Calculations with PBE, run in the unnamed code, provide the density and volume per atom of the 15 crystals of space group Pm-3m in the table below.

| crystal | density (g/cm³) | volume per atom (Å³) |
|---|---|---|
| Ir3Ru4 | 13.0 | 17.9 |
| Cu3AuH3 | 10.1 | 9.2 |
| Ni | 7.7 | 12.7 |
| Ru4Si3 | 6.8 | 16.9 |
| LuTi3F | 6.6 | 17.1 |
| ZrTi3C4 | 5.4 | 11.0 |
| I | 5.0 | 41.8 |
| Y4C3 | 5.0 | 18.6 |
| Sr3BBi | 4.8 | 33.6 |
| Ca3Pb2 | 4.2 | 42.1 |
| B6Br | 3.6 | 9.4 |
| Ti3Si2 | 3.5 | 18.8 |
| Sc4Si | 2.8 | 24.5 |
| TiH6 | 2.6 | 5.0 |
| Be | 1.4 | 10.3 |

Knowing the density of a crystal in this table tells us little about its volume per atom. Density equals the mean atomic mass divided by the volume per atom. With the mass in u and the volume in Å³, multiplying by 1.6605 gives the density in g/cm³.